**Crystals of four elements, calculated band gaps**

The following values of band gaps were calculated for 18 crystals of four elements with HSEsol, using VASP. Prior to these calculations, the structures were relaxed with PBE. The column of mean atomic mass follows from composition alone.

```
crystal,structure,mean atomic mass (u),band gap (eV)
InBAsP,P3m1,57.9,0.0
In3SbAsP,P3m1,95.4,0.0
SnPb2SeS2,P3m1,112.7,0.5
Ag2SnPbI6,P4/m,130.3,0.6
Cs2GaAgBr6,Fm-3m,92.3,1.0
ScTaPb2S6,Pmma,83.3,1.0
RbBa4Sb3O,I4/mcm,112.9,1.6
Cs4PbTeC,R3m,125.5,1.8
K2Ag2GeSe4,Fddd,75.8,1.9
CsScTeSe,Pmm2,96.1,2.2
Ba2ZrTiO6,P4/mmm,51.0,3.1
TiSnPb2O6,Amm2,67.7,3.1
CaCdSn2O6,R3,48.6,3.1
Hf2GeSnO8,Cmm2,56.4,3.9
TiSnPb2O6,R3m,67.7,4.1
CsLiCrO4,F-43m,36.5,4.1
HfSi2SnO8,I-4m2,40.1,4.2
LuY2ScO6,R3,49.4,6.1
```

Crystals with a larger band gap tend to have a lower mean atomic mass. CsScTeSe and InBAsP run against this tendency: CsScTeSe has the larger band gap (2.2 eV against 0.0 eV), yet its mean atomic mass is higher (96.1 u against 57.9 u).

The tendency also fails for Cs4PbTeC relative to In3SbAsP. With a larger band gap of 1.8 eV compared with 0.0 eV, Cs4PbTeC nevertheless shows a higher mean atomic mass, 125.5 u against 95.4 u. For the 9 crystals that contain oxygen, the mean band gap is 3.7 eV. For the remaining crystals it is 1.0 eV.